In this exercise we look at 9 crystals of three elements. Their minimum direct gap and mean nearest-neighbour distance were calculated with LDA, using SIESTA, and are listed in the table.

\begin{tabular}{lrrr}
\hline
crystal & structure & minimum direct gap (eV) & mean nearest-neighbour distance (Å) \\
\hline
Mo4Te7Se & P3m1 & 0.653 & 2.69 \\
In2SeS & P2\_1/m & 1.135 & 2.60 \\
ZrHf2S6 & R-3 & 1.296 & 2.51 \\
Al4Se3S3 & P2/m & 0.538 & 2.40 \\
PbZrO3 & cubic perovskite & 2.352 & 2.23 \\
KNbO3 & cubic perovskite & 2.131 & 2.14 \\
YAgO2 & P6\_3/mmc & 2.877 & 2.08 \\
ZnSnO2 & P4mm & 1.657 & 2.05 \\
YTaO4 & C2/c & 4.039 & 1.95 \\
\hline
\end{tabular}

A larger minimum direct gap mostly goes with a smaller mean nearest-neighbour distance in this table. In2SeS goes against this tendency. Its minimum direct gap is larger than that of Al4Se3S3 (1.135 eV against 0.538 eV), yet its mean nearest-neighbour distance, 2.60 Å, is larger than the 2.40 Å of Al4Se3S3. Looking at the mean nearest-neighbour distance column, the largest value belongs to Mo4Te7Se (2.69 Å) and the smallest to YTaO4 (1.95 Å).